A table of point defects in crystals that contain aluminium with change in volume per atom, distance to the site's neighbours and maximum gap near the Fermi level

So we have 9 point defects in crystals that contain aluminium. For each, the table shows the change in volume per atom, distance to the site's neighbours and maximum gap near the Fermi level, calculated with PBEsol. The code was the unnamed code.

<table>
<tr><th>crystal</th><th>crystal structure</th><th>defect</th><th>change in volume (%)</th><th>mean distance to neighbours (Å)</th><th>max. gap near the Fermi level (eV)</th></tr>
<tr><td>Al5Ga2Sb2As5</td><td>R3m</td><td>Zn-doped, cell of 42 atoms</td><td>−0.400</td><td>2.496</td><td>0.4</td></tr>
<tr><td>InAlSb2</td><td>R3m</td><td>Cd-doped, cell of 28 atoms</td><td>−0.471</td><td>2.753</td><td>0.4</td></tr>
<tr><td>Al4Ga2As3P3</td><td>P3m1</td><td>Zn-doped, cell of 48 atoms</td><td>−0.205</td><td>2.382</td><td>1.0</td></tr>
<tr><td>AlGaInP3</td><td>C2</td><td>Ge-doped, cell of 36 atoms</td><td>0.354</td><td>2.401</td><td>1.0</td></tr>
<tr><td>GaAlP2</td><td>P3m1</td><td>Hg-doped, cell of 36 atoms</td><td>0.876</td><td>2.498</td><td>1.3</td></tr>
<tr><td>Al4CO4</td><td>Cmc2_1</td><td>6.25% S</td><td>2.050</td><td>2.211</td><td>2.0</td></tr>
<tr><td>ZnAl2O4</td><td>spinel</td><td>12.5% Se</td><td>1.933</td><td>2.148</td><td>2.0</td></tr>
<tr><td>GaAlN2</td><td>P-4m2</td><td>Zn-doped, cell of 32 atoms</td><td>0.784</td><td>2.000</td><td>2.5</td></tr>
<tr><td>AlBN2</td><td>Pmc2_1</td><td>Zn-doped, cell of 64 atoms</td><td>2.018</td><td>1.960</td><td>3.9</td></tr>
</table>

For the change in volume per atom, the two ends are Al4CO4 with 6.25% S at 2.050 % and Cd-doped InAlSb2 at −0.471 %. Now compare the change in volume per atom with the maximum gap near the Fermi level. A larger change in volume per atom mostly comes with a larger maximum gap near the Fermi level. Here's an exception. The change in volume per atom of Al4CO4 with 6.25% S, 2.050 %, is larger than the 0.784 % of Zn-doped GaAlN2. Even so, the maximum gap near the Fermi level of Al4CO4 with 6.25% S is smaller: 2.0 eV, where Zn-doped GaAlN2 has 2.5 eV. Al4CO4 with 6.25% S and Zn-doped AlBN2 have nearly equal changes in volume per atom, 2.050 % and 2.018 %. Their maximum gaps near the Fermi level differ clearly, 2.0 eV and 3.9 eV.